Calculations with PET-MAD-S 1.6+D3(BJ) in UPET 0.3.1 gave the Poisson's ratio, bulk modulus and mean nearest-neighbour distance listed here for 10 crystals that contain indium. The mean atomic mass is not a calculated result but follows from the formula.

| crystal | structure | Poisson's ratio | mean atomic mass (u) | bulk modulus (GPa) | mean nearest-neighbour distance (Å) |
|---|---|---|---|---|---|
| InGeTe3 | R-3 | 0.27 | 114 | 27 | 2.6277 |
| In6TeSe2S3 | Cm | 0.28 | 89 | 29 | 2.6034 |
| InSb3Te4Se2 | Pm | 0.27 | 115 | 31 | 2.8827 |
| In4TeS3 | Pm | 0.25 | 85 | 31 | 2.5721 |
| InS | C2/m | 0.26 | 73 | 36 | 2.5336 |
| LiIn3P2Te2 | P-4m2 | 0.30 | 84 | 42 | 2.6104 |
| AlInS3 | R32 | 0.31 | 48 | 95 | 2.4453 |
| Sc2In2N3F3 | C2 | 0.31 | 42 | 119 | 2.0817 |
| ScInN2 | Pna2_1 | 0.35 | 47 | 134 | 2.1121 |
| Ga3In2N5 | C2 | 0.29 | 51 | 170 | 1.9857 |

The highest Poisson's ratio in the table belongs to ScInN2, at 0.35, and the lowest to In4TeS3, at 0.25. The mean atomic mass and the Poisson's ratio tend to move in opposite directions: a higher mean atomic mass usually goes with a lower Poisson's ratio. In6TeSe2S3 and InS go against this tendency. The mean atomic mass of In6TeSe2S3 is higher (89 u against 73 u), yet its Poisson's ratio is higher: 0.28 against 0.26. Splitting the table gives a mean Poisson's ratio of 0.32 for the 3 crystals that contain nitrogen and 0.28 for all others.